Young's modulus, longitudinal speed of sound and elastic constant C33 of crystals that contain zinc

This table holds calculated Young's modulus, longitudinal speed of sound and elastic constant C33 for 20 crystals that contain zinc. The method is PET-OMAD-S, the program UPET 0.3.1.

```
crystal	Young's modulus (GPa)	longitudinal speed of sound (km/s)	C33 (GPa)
Zn2GaIn3O8 (R-3m)	166	6.004	259.44
HfZnN2 (I4_1/amd)	265	5.820	203.69
Ca2ZnH6 (I4/mmm)	86	5.812	78.36
LuZnAlC2 (P-4m2)	183	5.731	336.49
Zn2CdO3 (P3m1)	81	5.146	222.15
Zn2BeSe3 (I-4m2)	86	4.678	98.26
ZnCu2GeSe4 (I-42m)	70	4.254	87.95
SrZnCuGe2 (I-4m2)	89	4.231	120.37
KZnAs (P6_3/mmc)	57	4.169	44.05
ZnAlSbTe (R3m)	68	4.133	98.72
ZnIn4As4S (R3m)	63	4.030	101.78
MgZnAg6 (P4/mmm)	101	4.017	131.45
Zn2CdSe3 (P3m1)	59	3.982	105.47
ZnHgS2 (R3m)	61	3.926	120.30
ZnBi2S4 (I-42d)	55	3.834	74.02
Zn6HgTe7 (R3m)	53	3.487	87.65
MgZnCdTe3 (P3m1)	39	3.418	69.59
ZnPtSn2 (P-3m1)	62	3.320	164.26
RbZn4As3 (P4/mmm)	46	3.315	48.58
K4ZnAs2 (R-3m)	17	3.099	37.51
```

Of all entries, Zn2GaIn3O8 has the highest longitudinal speed of sound (6.004 km/s) and K4ZnAs2 the lowest (3.099 km/s). As a rule, where the longitudinal speed of sound is higher, the Young's modulus is higher too. ZnCu2GeSe4 and MgZnAg6 run against this: ZnCu2GeSe4 has the higher longitudinal speed of sound (4.254 km/s against 4.017 km/s), yet its Young's modulus is lower (70 GPa against 101 GPa). One more counterexample is given by Zn2CdO3 and SrZnCuGe2. The longitudinal speed of sound of Zn2CdO3, 5.146 km/s, is higher than the 4.231 km/s of SrZnCuGe2, yet the Young's modulus of Zn2CdO3, 81 GPa, is lower than the 89 GPa of SrZnCuGe2. The 4 crystals that contain arsenic have a mean longitudinal speed of sound of 3.653 km/s, the others one of 4.487 km/s.